This table contains the elastic constant C12 and elastic constant C33 of 18 crystals of space group P3m1 that contain nitrogen. All values were obtained from calculations with PET-OMat-S+D3(BJ) in UPET.

| crystal | C12 (GPa) | C33 (GPa) |
|---|---|---|
| ZnCdNCl | 68 | 64.09 |
| LuCuIN | 68 | 116.65 |
| ScInN2 | 114 | 159.84 |
| Ga3AsN4 | 103 | 192.36 |
| Al2GaP2N | 58 | 229.33 |
| GaInN2 | 92 | 298.67 |
| AlGa2In3N6 | 99 | 303.60 |
| YScInN3 | 108 | 320.73 |
| InAlN2 | 102 | 329.70 |
| Ga2InN3 | 89 | 333.90 |
| MgSiN2 | 106 | 340.69 |
| YScGaN3 | 134 | 359.34 |
| ScGaInN3 | 145 | 364.23 |
| GaAlN2 | 123 | 381.31 |
| Sc2Ga3InN6 | 126 | 415.11 |
| YScAlN3 | 135 | 416.17 |
| ScAlGaN3 | 139 | 487.54 |
| AlBN2 | 166 | 639.87 |

The highest elastic constant C33 in the table belongs to AlBN2, at 639.87 GPa, while the lowest is that of ZnCdNCl, at 64.09 GPa. The elastic constant C12 and the elastic constant C33 tend to increase together: crystals with a higher elastic constant C12 mostly show a higher elastic constant C33. ScInN2 departs from this tendency: its elastic constant C12 is higher than that of Ga2InN3 (114 GPa against 89 GPa), yet its elastic constant C33 is lower (159.84 GPa against 333.90 GPa). Replacing one element by the next member of its group, as in YScAlN3 416.17 GPa, YScGaN3 359.34 GPa, YScInN3 320.73 GPa, lowers the elastic constant C33 at each step.